# Summary of minimum direct gaps for crystals that contain cadmium

We calculated the minimum direct gaps of 11 crystals that contain cadmium with LDA, using Elk, and the results are given below. The structures had been relaxed beforehand with PBE+D3(BJ). Unlike the other columns, the mean atomic mass was fixed by the formula alone.

```
crystal      structure  mean atomic mass (u)  minimum direct gap (eV)
CdHgCl4           C2/m                    76                     2.31
MgCdCl4           C2/m                    46                     3.77
CdIBr            P-4m2                   106                     1.57
CdCl2         P4_2/nmc                    61                     2.36
ZnCdCl4           C2/m                    53                     3.52
ZnCdI2Br2         Pmm2                    99                     1.77
ZnCdTeSe          Pmm2                    96                     0.31
ZnCd2Cl6         P-3m1                    56                     3.28
CdHgCl4          P-4m2                    76                     1.64
CdS        zinc blende                    72                     0.83
CdHgBr4          P-4m2                   105                     1.45
```

- At the top of the range in minimum direct gap stood MgCdCl4 with 3.77 eV, and at the bottom ZnCdTeSe with 0.31 eV.
- Where the mean atomic mass was higher, the minimum direct gap was usually smaller.
- A counterexample was ZnCdI2Br2 compared with CdS. Its mean atomic mass of 99 u exceeded the 72 u of CdS, but its minimum direct gap of 1.77 eV was larger than the 0.83 eV of CdS.
- The mean minimum direct gap was 2.81 eV for the 6 crystals that contain chlorine, against 1.19 eV for the rest.